**Net spin moments per atom of crystals that contain selenium**

The table lists net spin moments per atom for 20 crystals that contain selenium, calculated with HSE06 in VASP. Structural relaxation preceded these calculations and was done with PBE. Mean atomic masses follow from the chemical formulas and are not results of the calculations.

| crystal | mean atomic mass (u) | net moment per atom (μB) |
|---|---|---|
| MnSe (NiAs type) | 67 | 0.0 |
| TaNb2VSe8 (Cmmm) | 87 | 0.2 |
| Mn2TeSe (P-6m2) | 79 | 0.0 |
| MnCdSe2 (P3m1) | 81 | 1.2 |
| MnCu2SnSe4 (I-42m) | 77 | 0.6 |
| MnGa2Se4 (I-42m) | 73 | 0.0 |
| LaGdSeO2 (P3m1) | 81 | 1.4 |
| Mn2SeS (C222) | 55 | 0.0 |
| Gd2SeO2 (P-3m1) | 85 | 2.8 |
| HfV2MoSe8 (Cmmm) | 84 | 0.3 |
| NdSe (rock salt) | 112 | 1.6 |
| BaV2PbSe6 (P-6m2) | 92 | 0.2 |
| Ti4AlCuSe8 (F-43m) | 65 | 0.3 |
| V4AlSe8 (F-43m) | 66 | 0.4 |
| BaVSe3 (P6_3/mmc) | 85 | 0.2 |
| Y2MnSe4 (spinel) | 78 | 0.7 |
| FeH2SeO5 (C2/c) | 24 | 0.4 |
| LiMn2Se4 (spinel) | 62 | 1.0 |
| HoSe (rock salt) | 122 | 2.0 |
| RuPbSe4 (Cmmm) | 104 | 0.0 |

Averaged over the 3 crystals that contain oxygen, the net spin moment per atom is 1.5 μB. For the rest it is 0.5 μB. In this set, the mean atomic mass does not follow the net spin moment per atom in any clear way.